We ran PBE calculations in GPAW for 9 crystals that contain nickel and report their Fermi velocity and density of states near the Fermi level in the following table. The geometries used here come from an earlier relaxation with PBEsol. The mean atomic mass is not a result of the calculations. It follows directly from the formula.

```
crystal   structure  mean Fermi velocity (×10⁵ m/s)  mean atomic mass (u)  DOS within 0.2 eV of the Fermi level (states/eV per atom)
ZnNiSn2       P-3m1                           8.881                  90.4                                                        0.4
Al2NiCu      P4/mmm                           8.784                  44.1                                                        0.2
ZnInNiBi       P3m1                           8.134                 112.0                                                        0.4
CoNiTe2        R-3m                           4.355                  93.2                                                        0.9
NiIr2Ru        P3m1                           3.596                 136.1                                                        1.2
FeNiRu2        C2/m                           3.500                  79.2                                                        1.2
MnNiPt         P3m1                           2.973                 102.9                                                        1.2
Ni3Pd         Fm-3m                           2.525                  70.6                                                        1.5
CoNi2Cu        P2/m                           2.447                  60.0                                                        1.3
```

In most cases, the crystal with the higher Fermi velocity has the lower density of states near the Fermi level. An example that does not fit is ZnNiSn2, whose Fermi velocity (8.881 ×10⁵ m/s) is higher than that of Al2NiCu (8.784 ×10⁵ m/s), although its density of states near the Fermi level (0.4 states/eV per atom) is higher than that of Al2NiCu (0.2 states/eV per atom). At the top of the range in Fermi velocity sits ZnNiSn2 with 8.881 ×10⁵ m/s, and at the bottom CoNi2Cu with 2.447 ×10⁵ m/s.